Calculated minimum optical phonon frequency, maximum zone-centre phonon frequency without LO shift, density and volume per atom for crystals that contain silver

The table gives calculated minimum optical phonon frequency, maximum zone-centre phonon frequency without LO shift, density and volume per atom for 8 crystals that contain silver. The calculations were done in VASP at the r2SCAN level.

```
crystal      structure  min. optical phonon at Γ (cm⁻¹)  max. phonon at Γ, no LO shift (cm⁻¹)  density (g/cm³)  volume per atom (Å³)
Ag3AsO4          P-43n                           -33.94                                 781.3              6.6                 14.50
AgRu           WC type                            86.31                                 205.8             11.3                 15.33
AlAg           WC type                           130.53                                 260.1              6.8                 16.38
InAg3            P-3m1                            45.22                                 159.4              9.6                 18.93
HfAg            P4/nmm                           117.30                                 164.4             12.4                 19.22
In4CuAg           I422                            57.69                                 184.1              8.3                 21.02
CdCuAgSiSe4        I-4                            35.36                                 401.3              5.4                 23.97
TlAgS             Pnma                            24.75                                 265.9              7.8                 24.30
```

TlAgS comes out with the largest volume per atom in the table, 24.30 Å³, while Ag3AsO4 has the smallest, 14.50 Å³. Comparing the minimum optical phonon frequency with the volume per atom does not show a clear pattern for these crystals. The phonon table uses negative numbers for imaginary frequencies. Where one of these shows up, the structure is not stable in this form.